The table below lists the substitution energy and maximum gap near the Fermi level of 11 point defects in crystals that contain selenium. I calculate all values with r2SCAN in GPAW.

| crystal | crystal structure | defect | substitution energy (eV) | max. gap near the Fermi level (eV) |
|---|---|---|---|---|
| InCuSe2 | I-42d | Na-doped, cell of 32 atoms | 0.31 | 0.203 |
| PtSe2 | – | Hf-doped, sheet, cell of 36 atoms | −2.76 | 1.295 |
| SrSe | rock salt | S-doped, cell of 32 atoms | −0.16 | 2.702 |
| ZnCd3Se4 | P-43m | Au-doped, cell of 32 atoms | 2.59 | 0.794 |
| TiSn3SeS7 | Cm | Bi-doped, cell of 24 atoms | 1.17 | 0.420 |
| Li2Se | antifluorite | I-doped, cell of 48 atoms | 2.60 | 3.296 |
| NbCu3Se4 | P-43m | Hf-doped, cell of 32 atoms | −0.10 | 1.524 |
| Pb6Te5Se | P-3m1 | Bi-doped, cell of 36 atoms | 1.33 | 0.797 |
| Ge2SnTe2Se | Cm | P-doped, cell of 24 atoms | 0.68 | 0.236 |
| VAg3Se3S | R3m | Cl-doped, cell of 32 atoms | −0.16 | 0.562 |
| MgSe2 | Pa-3 | Br-doped, cell of 24 atoms | −0.02 | 0.992 |

The maximum gap near the Fermi level ranges from 0.203 eV for Na-doped InCuSe2 up to 3.296 eV for I-doped Li2Se. The maximum gap near the Fermi level tells you little about the substitution energy here. The two show no clear link in this table. I treat the defects as neutral and take their energies for atoms exchanged with the pure elements.